# Calculated volume per atom and density of crystals of three elements

Calculations with PBE in VASP 6.6.1 supply the volume per atom and density of the 8 crystals of three elements gathered in the following table. The mean atomic mass is given by the chemical formula alone and was not calculated.

| crystal | structure | volume per atom (Å³) | mean atomic mass (u) | density (g/cm³) |
|---|---|---|---|---|
| Sr3HfBi | P1 | 39.6 | 130.1 | 5.5 |
| Zr2WGe2 | P6/mmm | 23.4 | 102.3 | 7.3 |
| InCuO | P6_3/mmc | 14.8 | 64.8 | 7.3 |
| PtSi4Ge | P-6m2 | 16.7 | 63.3 | 6.3 |
| YAl2N3 | I4/mmm | 16.7 | 30.8 | 3.1 |
| ZrSi3O8 | P-4m2 | 20.2 | 25.3 | 2.1 |
| Li3GaC | P6_3/mmc | 14.2 | 20.5 | 2.4 |
| NaLiB2 | P-6m2 | 13.3 | 12.9 | 1.6 |

Broadly, the mean atomic mass and the volume per atom move in the same direction: the higher the one, the larger the other, with some exceptions. An exception appears with InCuO and ZrSi3O8. Although InCuO has the higher mean atomic mass (64.8 u against 25.3 u), its volume per atom of 14.8 Å³ is smaller than the 20.2 Å³ of ZrSi3O8. The volume per atom ranges from 13.3 Å³ for NaLiB2 to 39.6 Å³ for Sr3HfBi.